Worked example: the Young's modulus, density of states near the Fermi level, band gap and Poisson's ratio of crystals with the half-Heusler structure

The table below lists the Young's modulus, density of states near the Fermi level, band gap and Poisson's ratio of 18 crystals with the half-Heusler structure. All values were calculated with PBEsol in GPAW 26.7.0. With PBEsol, calculated band gaps tend to be smaller than measured values.

| crystal | Young's modulus (GPa) | DOS within 0.2 eV of the Fermi level (states/eV per atom) | band gap (eV) | Poisson's ratio |
|---|---|---|---|---|
| MgAgBi | 50.4 | 0.210 | 0.0 | 0.360 |
| MgAgSn | 66.2 | 0.349 | 0.0 | 0.332 |
| MgCuSn | 99.9 | 0.337 | 0.0 | 0.271 |
| TaNiSi | 210.9 | 0.718 | 0.0 | 0.326 |
| LuZnSn | 72.5 | 0.515 | 0.0 | 0.325 |
| MgZnSn | 66.6 | 0.234 | 0.0 | 0.302 |
| CaAuSb | 81.5 | 0.076 | 0.0 | 0.294 |
| ZnCuP | 96.5 | 0.057 | 0.0 | 0.354 |
| LuAuSn | 121.7 | 0.071 | 0.0 | 0.291 |
| InNiBi | 79.4 | 0.413 | 0.0 | 0.346 |
| MgPdBi | 74.7 | 0.380 | 0.0 | 0.345 |
| InNiSn | 115.1 | 0.362 | 0.0 | 0.300 |
| AlCuIr | 24.5 | 0.462 | 0.0 | 0.476 |
| LiMgSn | 37.5 | 0.426 | 0.0 | 0.330 |
| LiAlGe | 119.3 | 0.032 | 0.0 | 0.169 |
| LiInGe | 88.5 | 0.041 | 0.0 | 0.200 |
| NiCuSi | 57.4 | 0.484 | 0.0 | 0.442 |
| MgAuSn | 81.3 | 0.338 | 0.0 | 0.327 |

In most cases, a crystal whose Poisson's ratio is higher has a Young's modulus that is lower. The tendency does not hold for every pair. Compare ZnCuP and MgZnSn: ZnCuP has the higher Poisson's ratio (0.354 against 0.302), while its Young's modulus is higher (96.5 GPa against 66.6 GPa). One more exception can be observed. Here TaNiSi shows a higher Poisson's ratio than LiInGe, with 0.326 against 0.200, while the Young's modulus of TaNiSi (210.9 GPa) is higher than that of LiInGe (88.5 GPa). As we go down the group in the series MgCuSn 99.9 GPa, MgAgSn 66.2 GPa, MgAuSn 81.3 GPa, the Young's modulus does not follow a steady trend. It is useful to divide the table into two groups. For the 4 crystals that contain nickel, the mean Young's modulus is 115.7 GPa. For the other crystals it is 77.2 GPa. Although MgAgSn and TaNiSi have almost equal Poisson's ratio, 0.332 and 0.326, their values of Young's modulus are clearly different, 66.2 GPa and 210.9 GPa.